## Table of minimum direct gaps for crystals that contain tungsten

This table gives the minimum direct gaps for 12 crystals that contain tungsten. The values come from calculations with PBE, done in CP2K. These calculations start from structures relaxed with rev-vdW-DF2. The mean atomic mass follows directly from the formula. No calculation is needed for it.

| crystal | structure | minimum direct gap (eV) | mean atomic mass (u) |
|---|---|---|---|
| WSiGe2O8 | P3 | 3.165 | 40.43 |
| WMoO6 | Pm | 2.271 | 46.97 |
| WMoO6 | Amm2 | 0.952 | 46.97 |
| WMoO6 | P2_1/m | 1.965 | 46.97 |
| WMoS4 | P-6m2 | 1.509 | 68.01 |
| WMo3Te4S4 | Pm | 1.024 | 92.53 |
| WMo3Te3Se5 | P3m1 | 0.647 | 104.11 |
| WMoTe3S | P3m1 | 0.353 | 115.77 |
| W3MoTe4Se4 | P3m1 | 0.630 | 122.81 |
| WMoTe4 | P-3m1 | 0.943 | 131.70 |
| W2Te3Se | Imm2 | 0.918 | 138.24 |
| W3MoTe8 | Pmm2 | 0.798 | 139.02 |

In most cases, a larger minimum direct gap goes with a lower mean atomic mass. WMoTe4 and WMo3Te3Se5 go against this tendency. The minimum direct gap of WMoTe4 is larger, 0.943 eV against 0.647 eV. Yet its mean atomic mass is higher, 131.70 u against 104.11 u.

W2Te3Se is another exception. Its minimum direct gap is larger than that of WMoTe3S, at 0.918 eV against 0.353 eV. Yet its mean atomic mass is higher, at 138.24 u against 115.77 u. If only the 4 crystals that contain oxygen are counted, the mean minimum direct gap is 2.088 eV. The other crystals give a mean of 0.853 eV. The minimum direct gap is largest for WSiGe2O8, with 3.165 eV. It is smallest for WMoTe3S, with 0.353 eV. WMoO6 (Amm2) and WMoTe4 are close in minimum direct gap (0.952 eV, 0.943 eV). They differ clearly in mean atomic mass (46.97 u, 131.70 u).

Whether each crystal can be made is not settled by such calculations. Some of them exist only on paper.